Calculations with Stillinger-Weber, performed in LAMMPS, provide the density and volume per atom of 15 crystals of three elements, which are shown in the table.

```
crystal   structure  density (g/cm³)  volume per atom (Å³)
ZnHg5Te6       P31m             7.75                 32.76
ZnHg2Se3       P3m1             7.44                 26.17
ZnHg2Te3       Imm2             7.39                 31.81
CdHg2Te3       Imm2             7.34                 33.79
Zn3HgTe4       Amm2             6.36                 29.61
Cd6Te5Se       P3m1             5.86                 32.87
ZnCd3Te4         Cm             5.83                 32.49
ZnCd4Se5      I-4m2             5.68                 26.62
Zn5Hg3S8       P3m1             5.67                 21.68
Cd6Se5S        P3m1             5.61                 27.19
Zn2HgS3        Imm2             5.52                 21.43
Zn6Te5S          Cm             5.48                 26.82
Zn4Te3S          Cc             5.38                 26.11
Cd5SeS4          Cm             5.03                 25.38
Zn2SeS           Cm             4.68                 21.45
```

Of all the entries, Zn2HgS3 shows the smallest volume per atom and CdHg2Te3 the largest, with values of 21.43 Å³ and 33.79 Å³ respectively. Crystals with a larger volume per atom tend to have a higher density as well, although the relation is not strict. A case that does not fit is that of ZnCd3Te4 and ZnHg2Se3. The volume per atom is 32.49 Å³ for ZnCd3Te4 and 26.17 Å³ for ZnHg2Se3, and the density is 5.83 g/cm³ and 7.44 g/cm³, so the crystal with the larger volume per atom here has the lower density. A crystal's density follows from two quantities, the mean atomic mass and the volume per atom. Dividing the first by the second, in u and Å³, and multiplying by 1.6605 gives the density in g/cm³. The 8 crystals that contain tellurium have a mean volume per atom of 30.78 Å³, compared with 24.27 Å³ for the others. The crystals ZnHg2Se3 and ZnCd4Se5 have nearly the same volume per atom (26.17 Å³ and 26.62 Å³), but clearly different values of density (7.44 g/cm³ and 5.68 g/cm³).